Minimum direct gaps of crystals that contain molybdenum

In this section we look at 8 crystals that contain molybdenum, whose minimum direct gaps were calculated with WC in FLEUR and are given in the table below. Before these calculations were made, the crystal structures had been relaxed with a different method, rev-vdW-DF2. The mean atomic mass in the table is not a result of the calculations but follows directly from the formula.

| crystal | structure | minimum direct gap (eV) | mean atomic mass (u) |
|---|---|---|---|
| Mo2Te3Se | P-6m2 | 0.6 | 108.95 |
| WMo3Te6Se2 | P3m1 | 0.7 | 116.27 |
| Mo2TeSe2S | P3m1 | 0.8 | 84.92 |
| MoSeS | P-6m2 | 0.8 | 68.99 |
| WMoTe2S2 | P3m1 | 1.3 | 99.85 |
| WMoSe4 | P-6m2 | 1.3 | 99.28 |
| WMoS4 | P-6m2 | 1.5 | 68.01 |
| MoS2 | P6_3/mmc | 1.7 | 53.36 |

The minimum direct gap is largest for MoS2, where it reaches 1.7 eV, and smallest for Mo2Te3Se, where it comes to 0.6 eV. We can see a general tendency here: where the minimum direct gap is larger, the mean atomic mass is mostly lower. WMoTe2S2 is one case that doesn't fit. Its minimum direct gap of 1.3 eV is larger than the 0.8 eV of Mo2TeSe2S. Its mean atomic mass of 99.85 u is higher than the 84.92 u of Mo2TeSe2S. If we separate out the 5 crystals that contain selenium, their mean minimum direct gap comes to 0.8 eV, compared with 1.5 eV for the others.